For 12 crystals of three elements, the Young's modulus and Poisson's ratio were calculated with r2SCAN+D3(BJ), using GPAW 26.7.0, and are given below.

```
crystal,structure,Young's modulus (GPa),Poisson's ratio
GaIn3Te4,P3m1,35.0,0.241
LaAlTe3,P3m1,35.0,0.278
Ga4Te3S,Cm,42.5,0.228
ZnHgSe2,P6_3mc,52.1,0.351
Li3BrCl2,I4/mmm,59.3,0.217
Na4H3F,Pm-3m,61.6,0.183
HfSeS,P3m1,62.5,0.216
Zn4TeSe3,Amm2,76.5,0.300
AlIn3As4,Pmm2,84.3,0.284
AlGa2Sb3,I-4m2,86.4,0.249
GaIn3P4,Amm2,98.8,0.282
LiZnP,half-Heusler,141.4,0.177
```

No clear relation between the Young's modulus and the Poisson's ratio was seen in this table. A mean Young's modulus of 47.2 GPa was found for the 4 crystals that contain tellurium, compared with 80.8 GPa for the remaining ones.